# Calculated effective electron mass and band gap of crystals that contain lead

This section collects effective electron mass and band gap for 10 crystals that contain lead. The values are results of LDA calculations carried out with VASP. These calculations start from structures that had previously been relaxed with r2SCAN. Unlike the other columns, the mean atomic mass is taken from the formula and not from the calculations. Calculations of this kind do not show whether all of these crystals can be made, and some of them exist only on paper.

| crystal | mean atomic mass (u) | electron mass (mₑ) | band gap (eV) |
|---|---|---|---|
| Si7PbC8 (Pm) | 31 | 0.27 | 0.89 |
| HfSi2PbO8 (Imm2) | 47 | 0.29 | 1.42 |
| ScAlSnPbO6 (R3) | 49 | 1.11 | 2.25 |
| Sc2SnPbO6 (R3) | 51 | 0.75 | 2.26 |
| HfAl2PbO6 (P4/mmm) | 54 | 0.49 | 2.10 |
| CaPbO3 (R-3) | 59 | 0.34 | 1.57 |
| Sr2HfPbO6 (I4/m) | 66 | 0.40 | 2.42 |
| PbH2 (P4_12_12) | 70 | 0.42 | 1.27 |
| Ba2HfPbO6 (P4/mmm) | 76 | 0.19 | 0.54 |
| PbF2 (P4_12_12) | 82 | 0.71 | 4.07 |

The band gap and the effective electron mass tend to rise together: a larger band gap usually comes with a larger effective electron mass. Against this trend, CaPbO3 has a larger band gap than PbH2 (1.57 eV versus 1.27 eV), and still the effective electron mass of CaPbO3 is smaller: 0.34 mₑ against 0.42 mₑ. A further exception appears for Sr2HfPbO6 and ScAlSnPbO6. Here Sr2HfPbO6 has a larger band gap, 2.42 eV compared with 2.25 eV, but an effective electron mass that is smaller, 0.40 mₑ compared with 1.11 mₑ. The largest effective electron mass in the table belongs to ScAlSnPbO6, at 1.11 mₑ, and the smallest to Ba2HfPbO6, at 0.19 mₑ.